# Maximum atomic spin moments for a set of crystals of space group P4/mmm

Listed below are 7 crystals of space group P4/mmm with their maximum atomic spin moments. These are calculated values, obtained with LDA in PySCF. For the structures themselves, I relied on an earlier relaxation with PBE. Unlike the other columns, the mean atomic mass is taken from the formula rather than from the calculations.

| crystal | max. spin moment of an atom (μB) | mean atomic mass (u) |
|---|---|---|
| AgRh | 0.57 | 105.39 |
| MnGa | 2.73 | 62.33 |
| TiCrN2 | 2.53 | 31.97 |
| CoAgO2 | 2.65 | 49.70 |
| ZrTiCr2N4 | 2.76 | 37.39 |
| GdBi2BrO4 | 6.96 | 89.89 |
| NdBi2BrO4 | 3.14 | 88.26 |

The maximum atomic spin moment is largest for GdBi2BrO4 and smallest for AgRh, at 6.96 μB and 0.57 μB. Across these crystals, the maximum atomic spin moment and the mean atomic mass vary without any clear relation to each other.